This table covers 9 point defects in crystals that contain nitrogen. For each, the maximum atomic spin moment and maximum gap near the Fermi level were computed with PBEsol. CP2K 2026.2 was used. The crystal structures were relaxed beforehand with PBE. This is a different method.

| crystal | crystal structure | defect | max. spin moment of an atom (μB) | max. gap near the Fermi level (eV) |
|---|---|---|---|---|
| Si5GeN8 | I-4 | O-doped, cell of 28 atoms | 0.699 | 1.467 |
| Ge3N4 | I-43d | Ge vacancy, cell of 27 atoms | 0.775 | 0.639 |
| TaNbAl2N4O2 | P1 | 25% C | 0.737 | 1.148 |
| Ge3Sn3N8 | P-6 | H interstitial, cell of 29 atoms | 0.856 | 0.481 |
| MgSiN2 | Pna2_1 | Mg vacancy, cell of 31 atoms | 0.466 | 3.226 |
| Si3Ge3N8 | Pm | N vacancy (site 2 of 8), cell of 27 atoms | 0.324 | 1.037 |
| Al5GaN6 | Cm | H interstitial, cell of 37 atoms | 0.591 | 2.512 |
| Si3N4 | P6_3/m | C-doped, cell of 42 atoms | 0.714 | 2.553 |
| SiGeSnN4 | Pm | Sn vacancy (site 1 of 2), cell of 27 atoms | 0.869 | 0.546 |

- In most cases, a larger maximum gap near the Fermi level goes with a smaller maximum atomic spin moment. Exceptions may occur.
- One exception is C-doped Si3N4 compared with the N vacancy in Si3Ge3N8: C-doped Si3N4 has the larger maximum gap near the Fermi level of the two (2.553 eV against 1.037 eV), yet its maximum atomic spin moment is larger (0.714 μB against 0.324 μB).
- At the top of the range in maximum atomic spin moment stands the Sn vacancy in SiGeSnN4, with 0.869 μB. At the bottom stands the N vacancy in Si3Ge3N8, with 0.324 μB.